Below are 11 films that contain bismuth. For each one, the table shows the electron affinity and minimum direct gap that come out of our PBEsol calculations in VASP.

| crystal | crystal structure | film | electron affinity (eV) | minimum direct gap (eV) |
|---|---|---|---|---|
| BiSI(010) | Pnma | 8.3 Å | 4.115 | 1.964 |
| LiBiTeSe(100) | Pmn2_1 | 4.4 Å | 3.658 | 1.218 |
| BaNaBi(10-10) | P-62m | 7.4 Å | 2.606 | 0.295 |
| Ga2In2BiP3(010) | Cm | 8.2 Å | 3.841 | 1.030 |
| BiSbTe2Se(010) | Cm | 8.5 Å | 4.286 | 0.532 |
| K3Ag2Bi5S10(11-20) | – | 10 Å, Ag at the surface | 4.579 | 0.835 |
| La2BiSb(11-20) | R-3m | 4.6 Å | 3.192 | 0.764 |
| Mg3Bi2(11-20) | P-3m1 | 4.7 Å | 3.600 | 0.945 |
| Pb2Bi2Te5(010) | Cm | 12.7 Å | 3.979 | 0.895 |
| Ca4Bi2O(100) | I4/mmm | 9.4 Å | 2.824 | 0.239 |
| BaLaHfBiO6(001) | – | 9 Å, Bi at the surface | 2.457 | 2.984 |

If we scan the electron affinity column, K3Ag2Bi5S10(11-20) comes out on top and BaLaHfBiO6(001) ends up at the bottom. In this table, electron affinity and minimum direct gap don't track each other in any clear way.